Listed are 10 crystals of space group P-3 that contain oxygen and their density, formation energy, lattice parameter a and band gap. The calculations used PBEsol and were carried out in VASP 6.6.1.

| crystal | density (g/cm³) | formation energy (eV/atom) | a (Å) | band gap (eV) |
|---|---|---|---|---|
| KNa3Te2O6 | 3.9 | −1.5057 | 5.9227 | 3.5 |
| BaIn2Si2O8 | 4.2 | −2.4153 | 5.4928 | 3.1 |
| SrAl2Ge2O8 | 3.6 | −2.5335 | 5.3155 | 3.8 |
| BaGa2Si2O8 | 3.9 | −2.6230 | 5.3383 | 4.2 |
| Sr3Si6N2O12 | 3.7 | −2.7618 | 7.3888 | 4.5 |
| Ba3Si6N2O12 | 4.2 | −2.7958 | 7.5081 | 4.6 |
| BaAl2Si2O8 | 3.3 | −3.0895 | 5.3018 | 4.9 |
| Na2TeO3 | 4.1 | −1.5102 | 5.7718 | 3.2 |
| BaLi2MgP2O8 | 3.9 | −2.7274 | 5.0416 | 5.8 |
| SrGa2Ge2O8 | 4.2 | −2.0769 | 5.3745 | 3.0 |

As a rule here, the formation energy is lower in crystals whose band gap is larger. KNa3Te2O6 and BaIn2Si2O8 go against this. Although KNa3Te2O6 has the larger band gap of the two (3.5 eV and 3.1 eV), its formation energy of −1.5057 eV/atom is higher than the −2.4153 eV/atom of BaIn2Si2O8. The mean band gap is 4.5 eV for the 5 crystals that contain barium and 3.6 eV for all others. Whether all of these crystals can be made is not answered by such calculations. Some exist only on paper.